# The mean nearest-neighbour distance and band gap of single layers

The 13 single layers in the table below were calculated with PBE+D3(BJ) in GPAW, and for each we give the mean nearest-neighbour distance and band gap.

\begin{tabular}{lrr}
\hline
crystal & mean nearest-neighbour distance (Å) & band gap (eV) \\
\hline
Cu3Bi2 & 2.5463 & 0.0 \\
FeTe & 2.5489 & 0.0 \\
NbWSe4 & 2.5498 & 0.0 \\
Hf2IBrN2 & 2.4225 & 1.0 \\
Mo4Te7S & 2.6651 & 0.0 \\
CuSnO2 & 2.0243 & 0.0 \\
CeTe3 & 3.1472 & 0.0 \\
ReMoTe2S2 & 2.4941 & 0.0 \\
Hf2As2IBr & 2.7051 & 0.0 \\
TiPbI3Cl3 & 2.5988 & 1.2 \\
YBiTe3 & 3.0368 & 1.2 \\
ScAuSeS & 2.4779 & 0.4 \\
Mo2Te3Se & 2.6542 & 0.0 \\
\hline
\end{tabular}

Looking at the mean nearest-neighbour distance, the largest value belongs to CeTe3 (3.1472 Å) and the smallest to CuSnO2 (2.0243 Å). The band gap and the mean nearest-neighbour distance do not appear to be related in any systematic way here.